Table of mean nearest-neighbour distance and formation energy for crystals of space group R-3c

MACE 0.3.16 was used with MACE-MPA-0 to calculate mean nearest-neighbour distance and formation energy. The calculations cover 12 crystals of space group R-3c. The table below gives the results.

\begin{tabular}{lrr}
\hline
crystal & mean nearest-neighbour distance (Å) & formation energy (eV/atom) \\
\hline
ZnCO3 & 1.4680 & -1.5805 \\
SO3 & 1.7208 & -0.3943 \\
AlGaO3 & 1.8538 & -2.4888 \\
NbCuO3 & 2.0101 & -1.9457 \\
SrTiO3 & 2.1127 & -3.2964 \\
Sr3LiSbO6 & 2.1748 & -2.5436 \\
SrHfO3 & 2.1832 & -3.5531 \\
Sr3MgPtO6 & 2.1854 & -2.3920 \\
Na3AgO2 & 2.1968 & -1.0451 \\
Zr3N2 & 2.2671 & -1.4569 \\
Ba4PdO6 & 2.3424 & -2.1695 \\
Lu2S3 & 2.6519 & -2.0675 \\
\hline
\end{tabular}

Of all crystals in the table, SO3 has the highest formation energy, with −0.3943 eV/atom. SrHfO3 has the lowest, with −3.5531 eV/atom. Knowing the mean nearest-neighbour distance of a crystal in this table says little about its formation energy.